The table below lists the effective hole mass and minimum direct gap of 14 crystals with the rock-salt structure, all calculated with r2SCAN in Quantum ESPRESSO.

| crystal | hole mass (mₑ) | minimum direct gap (eV) |
|---|---|---|
| MgS | 0.521 | 4.59 |
| CaS | 0.525 | 3.72 |
| SrS | 0.562 | 3.44 |
| BaS | 0.616 | 2.71 |
| AgCl | 0.719 | 3.49 |
| NaI | 0.857 | 4.45 |
| NaBr | 1.024 | 4.91 |
| KI | 1.156 | 4.54 |
| LiCl | 1.157 | 7.28 |
| NaCl | 1.322 | 5.96 |
| KBr | 1.383 | 4.95 |
| RbBr | 1.496 | 4.76 |
| KCl | 1.727 | 5.75 |
| NaF | 2.473 | 7.38 |

If you plot the minimum direct gap against the effective hole mass, most points follow a rising trend, so a larger effective hole mass usually means a larger minimum direct gap. Not every pair follows the trend. Compare AgCl and MgS: the effective hole mass is 0.719 mₑ for AgCl and 0.521 mₑ for MgS, while the minimum direct gap is 3.49 eV and 4.59 eV, so here the minimum direct gap is smaller for the crystal whose effective hole mass is larger.

Compare also RbBr with LiCl. Although RbBr has the larger effective hole mass, 1.496 mₑ as opposed to 1.157 mₑ, the minimum direct gap of RbBr is smaller: 4.76 eV against 7.28 eV for LiCl. Grouping the crystals gives the following means for the minimum direct gap: 3.62 eV for the 4 that contain sulfur, and 5.35 eV for the remainder. Going down the group in NaF 7.38 eV, NaCl 5.96 eV, NaBr 4.91 eV, NaI 4.45 eV, the minimum direct gap decreases from one member to the next. The minimum direct gap is largest for NaF, at 7.38 eV, and smallest for BaS, at 2.71 eV.